For 12 films with (001) faces, the ionisation energy, minimum direct gap and electron affinity were calculated in Quantum ESPRESSO 7.5 at the LDA level and are listed below.

| crystal | crystal structure | film | ionisation energy (eV) | minimum direct gap (eV) | electron affinity (eV) |
|---|---|---|---|---|---|
| PdAs2(001) | Pa-3 | 6.0 Å | 5.13 | 0.287 | 4.985 |
| FeS2(001) | – | 8 Å, S at the surface | 5.16 | 0.521 | 4.750 |
| SiGe(001) | Pmma | 22.0 Å, H-capped | 4.61 | 0.560 | 4.054 |
| Sc2AlN3(001) | Cmcm | 6.5 Å | 3.90 | 0.643 | 3.254 |
| ZrSO(001) | P2_13 | 8.5 Å | 5.01 | 2.107 | 3.101 |
| RbAgF2(001) | – | 11 Å, Ag at the surface | 6.78 | 2.410 | 5.129 |
| CaMoO4(001) | I4_1/a | 11.1 Å | 7.64 | 3.297 | 4.342 |
| MgO(001) | rock salt | 4.2 Å | 5.58 | 3.486 | 2.095 |
| LaYO3(001) | C2/m | 17.2 Å | 5.33 | 3.659 | 1.745 |
| RbF(001) | – | 11 Å, Rb at the surface | 6.07 | 5.256 | 0.913 |
| RbKF2(001) | – | 11 Å, K at the surface | 6.48 | 5.427 | 1.093 |
| NaF(001) | rock salt | 4.5 Å | 7.17 | 5.839 | 1.332 |

The largest minimum direct gap in the table belongs to NaF(001) (5.839 eV), the smallest to PdAs2(001) (0.287 eV). Minimum direct gap and electron affinity tend to move in opposite directions here, with some exceptions. Against the tendency, RbAgF2(001) shows a larger minimum direct gap than SiGe(001) (2.410 eV vs. 0.560 eV), while its electron affinity is larger (5.129 eV vs. 4.054 eV). Comparing CaMoO4(001) with Sc2AlN3(001) gives another exception. The minimum direct gap is larger for CaMoO4(001) (3.297 eV, compared with 0.643 eV for Sc2AlN3(001)), yet the electron affinity of CaMoO4(001) is larger (4.342 eV, compared with 3.254 eV for Sc2AlN3(001)). For the 4 entries that contain fluorine, the mean minimum direct gap comes to 4.733 eV. For the rest it is 1.820 eV.